For this table we calculated the elastic constant C13, longitudinal speed of sound and elastic constant C12 of 11 crystals of three elements, using MACE-MPA-0 as implemented in MACE.

\begin{tabular}{lrrrr}
\hline
crystal & structure & C13 (GPa) & longitudinal speed of sound (km/s) & C12 (GPa) \\
\hline
W2MoN3 & I4/mmm & 256 & 6.202 & 430.4 \\
Hf3Nb2O10 & I4/mmm & 123 & 6.639 & 292.5 \\
TaCrN & P4/nmm & 168 & 5.931 & 231.4 \\
Ti2VC3 & I4/mmm & 125 & 10.430 & 221.3 \\
ZrTaC2 & P4/mmm & 160 & 7.795 & 219.6 \\
TiRu2Mo & P4/mmm & 211 & 6.365 & 146.1 \\
NiCu2Ag & P4mm & 114 & 4.493 & 66.4 \\
Al7Sb3P4 & R3m & 47 & 5.873 & 50.3 \\
InBP2 & P3m1 & 70 & 4.886 & 40.8 \\
MgPbSe2 & R-3m & 37 & 3.714 & 34.4 \\
Li6NiPb2 & P-62m & 16 & 2.983 & 13.9 \\
\hline
\end{tabular}

Crystals with a higher elastic constant C12 tend to have a higher longitudinal speed of sound as well, though not in every case. The trend does not hold for W2MoN3 and Ti2VC3. W2MoN3 has a higher elastic constant C12 than Ti2VC3 (430.4 GPa and 221.3 GPa). Its longitudinal speed of sound of 6.202 km/s is still lower than the 10.430 km/s of Ti2VC3.